**Computed electron affinity and band gap for a set of films with (001) faces that contain oxygen**

Here we look at 6 films with (001) faces that contain oxygen. Their electron affinity and band gap, as listed below, are results of calculations with SCAN, performed in VASP 6.6.1. The crystal structures used here had previously been relaxed with PBEsol.

| crystal | crystal structure | film | electron affinity (eV) | band gap (eV) |
|---|---|---|---|---|
| ZrGeO4(001) | I4_1/a | 10.5 Å | 3.5 | 4.404 |
| ZrO2(001) | I4_1/amd | 8.0 Å | 2.4 | 3.797 |
| Zn2Te3O8(001) | C2/c | 11.5 Å | 2.5 | 3.638 |
| LuVO4(001) | I4_1/a | 11.0 Å | 4.9 | 2.850 |
| Zr3Se2O4(001) | – | 8 Å, Se at the surface | 5.0 | 1.109 |
| SnO2(001) | rutile | 4.8 Å | 5.7 | 0.856 |

- Among these crystals, the band gap is largest for ZrGeO4(001) and smallest for SnO2(001), with values of 4.404 eV and 0.856 eV respectively.
- There is a general tendency for the band gap to be smaller where the electron affinity is larger.
- The trend does not hold for ZrGeO4(001) and ZrO2(001). Although the electron affinity of ZrGeO4(001) is larger (3.5 eV compared with 2.4 eV), its band gap of 4.404 eV is larger than the 3.797 eV of ZrO2(001).